Results for crystals of space group C2/m: mean nearest-neighbour distance and formation energy

Below are the calculated mean nearest-neighbour distance and formation energy of 13 crystals of space group C2/m. The calculations used PW91 as implemented in SIESTA 5.4.2. The mean atomic mass is not a result of the calculations, but follows directly from the chemical formula.

```
crystal       mean nearest-neighbour distance (Å)  formation energy (eV/atom)  mean atomic mass (u)
AlInO3                                     1.9511                      -2.177                 37.96
ZrHfTi4N6                                  2.1454                      -1.961                 45.44
ZrHfMo4N6                                  2.1539                      -0.901                 61.46
ZrHfNb4N6                                  2.2017                      -1.501                 60.45
ZrTa5C6                                    2.2382                      -0.760                 89.00
ZnNiS2                                     2.2717                      -0.388                 47.05
FeCo                                       2.4472                      -0.043                 57.39
Al2CoRh                                    2.5255                      -0.466                 53.95
Al2CuRh                                    2.5908                      -0.459                 55.10
Ta2Cl                                      2.6345                      -0.091                132.45
Ta2Br                                      2.7066                       0.128                147.27
Sr3Zn6Sb2As4                               2.7159                      -0.608                 79.89
Ta2I                                       2.7572                       0.476                162.93
```

There is a general tendency for a higher formation energy to go with a larger mean nearest-neighbour distance. The comparison of FeCo with Sr3Zn6Sb2As4 runs against the tendency: the formation energy of FeCo is higher (-0.043 eV/atom against -0.608 eV/atom), whereas its mean nearest-neighbour distance is smaller (2.4472 Å against 2.7159 Å). The formation energy ranges from -2.177 eV/atom for AlInO3 to 0.476 eV/atom for Ta2I.